Using VASP 6.6.1 and PBE, we determined the defect formation energy and density of states near the Fermi level of 6 point defects in crystals that contain sulfur. The table summarizes these results.

```
crystal,crystal structure,defect,defect formation energy (eV),DOS within 0.4 eV of the Fermi level (states/eV per atom)
Hf2Te3S3,–,"Te vacancy (next to 1 S), sheet, cell of 31 atoms",-0.15,0.176
NbSF2,P4/mmm,"Nb vacancy, cell of 31 atoms",0.81,0.271
ZrHfGe2S2,P4mm,"S-on-Ge antisite, cell of 24 atoms",0.27,0.272
ScS,rock salt,"C interstitial, cell of 33 atoms",3.17,0.487
In2Ni3S2,R-3m,"In vacancy (8-fold site), cell of 27 atoms",1.23,0.500
Ta5AuS,F-43m,"Au vacancy, cell of 27 atoms",2.21,0.619
```

The data showed a general tendency for the density of states near the Fermi level to be higher where the defect formation energy was higher. The tendency did not hold for the Nb vacancy in NbSF2 compared with the S-on-Ge antisite in ZrHfGe2S2: with a higher defect formation energy (0.81 eV against 0.27 eV), the Nb vacancy in NbSF2 had a lower density of states near the Fermi level, 0.271 states/eV per atom against 0.272 states/eV per atom. The calculations placed the C interstitial in ScS at the top of the range in defect formation energy, with 3.17 eV, and the Te vacancy in Hf2Te3S3 at the bottom, with −0.15 eV.

All defects were neutral. Defect energies were calculated with the pure elements as the source and sink of exchanged atoms.